# Crystals that contain silver: volume per atom, longitudinal speed of sound, transverse speed of sound and Poisson's ratio

This entry collects the volume per atom, longitudinal speed of sound, transverse speed of sound and Poisson's ratio of 18 crystals that contain silver. All values come from SevenNet-0 calculations run in SevenNet.

```
crystal	structure	volume per atom (Å³)	longitudinal speed of sound (km/s)	transverse speed of sound (km/s)	Poisson's ratio
AlCoAg	P3m1	14.13	4.65	1.821	0.41
Co2NiAg	P4mm	12.51	4.38	1.996	0.37
In8Ag3Au	Pm-3m	25.31	2.59	0.966	0.42
Cu3Ag6Pd3Sn4	Cm	17.32	3.49	1.308	0.42
Ag2Te	Cmce	24.48	2.84	1.017	0.43
TiCo2Ag	P-6m2	14.00	4.80	2.100	0.38
Ag6SbAsO8	P23	15.58	3.60	1.255	0.43
CuAg2Sn	Pm	17.82	3.29	1.175	0.43
LiTa2AgO6	Cmmm	12.13	5.78	3.216	0.28
LuAg2RuO4	C2/m	14.46	4.51	1.882	0.39
NiAg4PdSn2	Pm	17.66	3.35	1.083	0.44
Ca3Ag3AsP2	P-6	20.74	4.28	2.108	0.34
CaAgP	P-62m	20.27	4.50	2.184	0.35
CuAgSi4As6	Cm	22.01	4.19	1.787	0.39
NiAg2Pt	P3m1	15.57	3.90	1.677	0.39
Al2GaAg3Se6	C2	25.52	3.66	1.695	0.36
In2Ag2SeS3	C2	26.23	3.56	1.529	0.39
MgAg2GeSe2S2	Fmm2	24.85	3.71	1.597	0.39
```

Of the crystals in the table, LiTa2AgO6 has the highest longitudinal speed of sound, at 5.78 km/s, and In8Ag3Au has the lowest, at 2.59 km/s. On the whole, the longitudinal speed of sound follows the transverse speed of sound. Where the transverse speed of sound is higher, the longitudinal speed of sound is usually higher too. Not every pair follows it, however. For Ca3Ag3AsP2 the transverse speed of sound is 2.108 km/s and for AlCoAg it is 1.821 km/s, so Ca3Ag3AsP2 has the higher transverse speed of sound, but its longitudinal speed of sound of 4.28 km/s is lower than the 4.65 km/s found for AlCoAg. The 3 crystals that contain oxygen have a mean longitudinal speed of sound of 4.63 km/s, while the remaining ones average 3.81 km/s.